For this exercise we take 13 crystals of four elements and tabulate their volume per atom, formation energy and density, values that were calculated with r2SCAN using VASP 6.6.1.

| crystal | structure | volume per atom (Å³) | formation energy (eV/atom) | density (g/cm³) |
|---|---|---|---|---|
| Zr3WSi5Ge3 | P2 | 16.24 | −0.3710 | 7.0 |
| Ca2SnPBr3 | P4/mmm | 29.59 | −1.5470 | 3.8 |
| InAgW2O8 | P2/c | 12.64 | −1.9857 | 7.9 |
| La3Al4BiO12 | Im-3m | 10.78 | −3.3277 | 7.1 |
| HfTi4NbN6 | P3m1 | 10.08 | −1.8335 | 7.5 |
| ZrTi2NbSi4 | Pmm2 | 15.97 | −0.4733 | 5.1 |
| Ti4AlInN2 | P-3m1 | 13.72 | −1.2623 | 5.5 |
| Zr2TiWSi4 | Pmm2 | 16.61 | −0.4103 | 6.6 |
| Sr2ZrTiO6 | I4/m | 12.96 | −3.5583 | 5.3 |
| YScSi2O7 | C2 | 12.20 | −3.5175 | 3.7 |
| In4BiSbP2 | Pmm2 | 30.91 | −0.1941 | 5.7 |
| Mg2ScPO2 | I4/mmm | 13.55 | −2.4086 | 3.2 |
| YAl2InAs4 | P4/mmm | 21.49 | −0.5039 | 5.4 |

The volume per atom is largest for In4BiSbP2, at 30.91 Å³, and smallest for HfTi4NbN6, at 10.08 Å³. If we order the crystals by volume per atom, the formation energy mostly increases along the list, so a larger volume per atom tends to come with a higher formation energy.

Sr2ZrTiO6 and HfTi4NbN6 go against this tendency. Sr2ZrTiO6 has the larger volume per atom (12.96 Å³ against 10.08 Å³), yet its formation energy is lower: −3.5583 eV/atom against −1.8335 eV/atom. For the 3 crystals that contain phosphorus, the volume per atom averages 24.68 Å³, whereas the remaining crystals have a mean of 14.27 Å³.